## Distance to the site's neighbours and change in volume per atom of point defects in crystals that contain hafnium

Let me start with what is in the table: 10 point defects in crystals that contain hafnium and their distance to the site's neighbours and change in volume per atom, each value from a UPET 0.3.1 calculation with PET-MAD-S 1.6.

\begin{tabular}{lrrrr}
\hline
crystal & crystal structure & defect & mean distance to neighbours (Å) & change in volume (\%) \\
\hline
Hf5Te4 & I4/m & S-doped, cell of 27 atoms & 2.704 & -1.61 \\
ZrHfTi2Si8 & Cm & 12.5\% Ta & 2.694 & 0.19 \\
HfTi4N5 & R-3m & 20\% S & 2.559 & 10.27 \\
Hf3CN2 & P-3m1 & 5.56\% Pb & 2.490 & 2.25 \\
ZrHf3N4 & Imm2 & 8.33\% Pb & 2.465 & 2.83 \\
ZrHfC & Pmn2\_1 & Y-doped, cell of 24 atoms & 2.423 & 2.08 \\
HfC & rock salt & 6.25\% Nb & 2.281 & -0.81 \\
ZrHfN2 & P-6m2 & 5.56\% C & 2.269 & 0.38 \\
HfSnO4 & Cmmm & 25\% F, +3\% biaxial strain in the (001) plane & 2.240 & 6.82 \\
HfTi4VN6 & P3m1 & 16.7\% O & 2.209 & 0.82 \\
\hline
\end{tabular}

Knowing the change in volume per atom of one of these crystals wouldn't let us guess its distance to the site's neighbours with any confidence. If we look down the distance to the site's neighbours column, S-doped Hf5Te4 has the largest distance to the site's neighbours, 2.704 Å, while HfTi4VN6 with 16.7% O has the smallest distance to the site's neighbours, 2.209 Å.